This table gathers the outward shift of the neighbours and maximum gap near the Fermi level of 13 point defects in crystals that contain iodine, all computed at the PBE+D3(BJ) level with VASP.

| crystal | crystal structure | defect | mean outward shift of neighbours (Å) | max. gap near the Fermi level (eV) |
|---|---|---|---|---|
| BiI | C2/m | I-on-Bi antisite (3-fold site), cell of 24 atoms | 0.14 | 0.4 |
| LiAgAu2I8 | P-1 | Ag-on-Au antisite (site 1 of 2), cell of 24 atoms | 0.05 | 1.8 |
| MgI2O6 | P3 | O vacancy (next to 1 I and 1 Mg), cell of 26 atoms | 0.02 | 1.8 |
| LiAuI4 | P2_1/c | Li-on-Au antisite, cell of 24 atoms | 0.01 | 1.7 |
| TiIN | Pmmn | I-on-Ti antisite, cell of 24 atoms | -0.02 | 0.3 |
| CdHg3I3Br5 | Pmm2 | Cd-on-Hg antisite (next to 2 Br and 2 I), cell of 24 atoms | -0.03 | 1.3 |
| Cd2I3Cl | R-3m | Cl-on-I antisite, cell of 24 atoms | -0.04 | 2.0 |
| Sb4S4I3Br | Pm | S vacancy (site 3 of 4), cell of 23 atoms | -0.15 | 1.4 |
| Sb4Se3SI4 | Pm | Se vacancy (site 2 of 3), cell of 23 atoms | -0.20 | 1.2 |
| MgHgI4 | P2_1/m | Mg vacancy, cell of 23 atoms | -0.26 | 1.5 |
| CdHgI4 | P-4m2 | Cd vacancy, cell of 23 atoms | -0.36 | 0.8 |
| BiSeI | Pnma | Bi vacancy, cell of 23 atoms | -0.56 | 0.4 |
| MgI2 | CdI2 type | Mg-on-I antisite, cell of 27 atoms | -0.64 | 2.2 |

Of all the entries, the I-on-Bi antisite in BiI shows the largest outward shift of the neighbours and the Mg-on-I antisite in MgI2 the smallest: 0.14 Å against -0.64 Å. Knowing the outward shift of the neighbours of one of these crystals says little about its maximum gap near the Fermi level.